Below are 14 films with (110) faces. We calculated their mean nearest-neighbour distance, work function and net spin moment per atom with PBEsol, using the unnamed plane-wave code.

| crystal | crystal structure | film | mean nearest-neighbour distance (Å) | work function (eV) | net moment per atom (μB) |
|---|---|---|---|---|---|
| Al4GaCo5(110) | P4/mmm | 4.0 Å | 2.46 | 4.729 | 0.298 |
| TiAlAg2(110) | – | 8 Å, Ti at the surface | 2.71 | 4.265 | 0.310 |
| NbVO4(110) | I4_1md | 9.4 Å | 1.89 | 5.275 | 0.333 |
| Ni5Cu2Pd3(110) | – | 9 Å, Cu at the surface | 2.49 | 4.855 | 0.415 |
| Ni6AuPd(110) | – | 8 Å, Au at the surface | 2.44 | 5.324 | 0.541 |
| Ni3Pd(110) | Pmmm | 4.1 Å | 2.43 | 5.182 | 0.620 |
| MnCo2Ni2Pt2W(110) | – | 8 Å, W at the surface | 2.45 | 5.271 | 0.781 |
| Ni5Pd3Ru2(110) | – | 9 Å, Ru at the surface | 2.53 | 5.043 | 0.812 |
| Mn2FeCuPd2Si2(110) | – | 8 Å, Cu at the surface | 2.47 | 4.707 | 1.136 |
| FeCo2Pt(110) | Pmmm | 6.3 Å | 2.46 | 5.208 | 1.683 |
| Fe3Co5Pt2(110) | – | 10 Å, Pt at the surface | 2.39 | 5.498 | 1.742 |
| MnCo3(110) | P4/mmm | 5.9 Å | 2.36 | 4.855 | 2.112 |
| GdS(110) | rock salt | 5.9 Å | 2.71 | 2.757 | 3.520 |
| GdCd(110) | CsCl type | 5.3 Å | 3.14 | 3.413 | 3.846 |

As a rule, a larger work function comes with a smaller mean nearest-neighbour distance. There may be exceptions. The trend is not strict. For MnCo2Ni2Pt2W(110) the work function is 5.271 eV, for MnCo3(110) it is 4.855 eV. So MnCo2Ni2Pt2W(110) has the larger work function. But the mean nearest-neighbour distance of MnCo2Ni2Pt2W(110) (2.45 Å) is larger than that of MnCo3(110) (2.36 Å).

Similar work function does not mean similar mean nearest-neighbour distance. NbVO4(110) has 5.275 eV and Ni3Pd(110) has 5.182 eV. But the mean nearest-neighbour distance is 1.89 Å for NbVO4(110) and 2.43 Å for Ni3Pd(110). GdCd(110) has the largest mean nearest-neighbour distance in the table, with 3.14 Å. NbVO4(110) has the smallest mean nearest-neighbour distance, with 1.89 Å.